For 15 crystals that contain strontium, the effective hole mass, mean nearest-neighbour distance and minimum direct gap were calculated with r2SCAN, using VASP 6.6.1. The results are given in the table below. The mean atomic mass is not a result of the calculations, but follows directly from the formula.

| crystal | hole mass (mₑ) | mean nearest-neighbour distance (Å) | mean atomic mass (u) | minimum direct gap (eV) |
|---|---|---|---|---|
| SrSbH (R3m) | 0.25 | 2.14 | 70.1 | 1.8 |
| SrSiAs2 (I-42d) | 0.30 | 2.55 | 66.4 | 1.4 |
| NaSrP (P4/nmm) | 0.34 | 2.81 | 47.2 | 0.7 |
| Sr2ZnP2 (I4/mmm) | 0.45 | 2.53 | 60.5 | 1.3 |
| SrTiBi2O6 (R32) | 0.57 | 2.06 | 64.9 | 0.9 |
| SrIn2Se4 (Cccm) | 0.71 | 2.68 | 90.4 | 2.3 |
| Sr3As2 (Immm) | 0.75 | 3.11 | 82.5 | 0.5 |
| Sr3Sb4 (Fdd2) | 0.78 | 3.10 | 107.1 | 0.7 |
| SrPbPBr (Pmm2) | 1.10 | 2.82 | 101.4 | 1.4 |
| Sr2SiO4 (I4/mmm) | 1.12 | 2.03 | 38.2 | 5.1 |
| BaSr2Ti3O9 (P-3m1) | 1.17 | 2.13 | 40.0 | 2.5 |
| SrCaZr2O6 (Cmmm) | 1.27 | 2.18 | 40.6 | 3.9 |
| SrZnO2 (R-3m) | 1.38 | 1.95 | 46.2 | 3.4 |
| SrCu2S2 (I4/mmm) | 1.51 | 2.54 | 55.8 | 1.4 |
| BaSrPt2O6 (P-6m2) | 1.89 | 2.19 | 71.1 | 2.3 |

Crystals with a larger minimum direct gap tend to have a smaller mean nearest-neighbour distance. One exception concerns SrIn2Se4 and SrTiBi2O6. The minimum direct gap is larger for SrIn2Se4 (2.3 eV) than for SrTiBi2O6 (0.9 eV), while the mean nearest-neighbour distance of SrIn2Se4, at 2.68 Å, is larger than that of SrTiBi2O6, at 2.06 Å.